# Results for crystals of two elements: volume per atom, density and minimum direct gap

For 16 crystals of two elements, the table gives the volume per atom, density and minimum direct gap as calculated with revPBE. The calculations were run in Quantum ESPRESSO. The mean atomic mass in the table is not a result of the calculations. It follows directly from the chemical formula.

| crystal | mean atomic mass (u) | volume per atom (Å³) | density (g/cm³) | minimum direct gap (eV) |
|---|---|---|---|---|
| SiO2 (rutile) | 20 | 8.132 | 4.09 | 5.002 |
| AlN (rock salt) | 20 | 8.432 | 4.04 | 5.418 |
| MoN2 (P6_3/mmc) | 41 | 9.620 | 7.13 | 1.225 |
| TiO2 (P4_2/mnm) | 27 | 10.807 | 4.09 | 1.896 |
| HfO2 (P4_2/nmc) | 70 | 11.555 | 10.08 | 4.895 |
| ZrO2 (P4_2/nmc) | 41 | 11.776 | 5.79 | 4.169 |
| SnO2 (rutile) | 50 | 12.771 | 6.53 | 0.639 |
| SiO2 (P2_13) | 20 | 16.106 | 2.06 | 5.774 |
| HfC (zinc blende) | 95 | 16.411 | 9.64 | 0.389 |
| RuSe2 (Pa-3) | 86 | 18.189 | 7.88 | 0.629 |
| TiO2 (P3_221) | 27 | 20.337 | 2.17 | 3.416 |
| SiGe (zinc blende) | 50 | 22.200 | 3.77 | 1.292 |
| SiGe (P-6m2) | 50 | 22.210 | 3.76 | 0.186 |
| SiGe3 (P-4m2) | 61 | 23.218 | 4.40 | 0.352 |
| CaTe (rock salt) | 84 | 33.707 | 4.13 | 2.724 |
| SrTe (rock salt) | 108 | 39.097 | 4.57 | 2.599 |

Looking at the volume per atom column, SrTe comes out on top with 39.097 Å³ and SiO2 (rutile) at the bottom with 8.132 Å³. Across most of the table, the crystals with a higher mean atomic mass are also the ones with a larger volume per atom. TiO2 (P3_221) and HfO2 are one counterexample. The mean atomic mass of HfO2 (70 u) is higher than that of TiO2 (P3_221) (27 u), but the volume per atom of HfO2 (11.555 Å³) is smaller than that of TiO2 (P3_221) (20.337 Å³). Among the crystals, 7 contain oxygen. Their mean volume per atom is 13.069 Å³, compared with 21.454 Å³ for the remaining ones.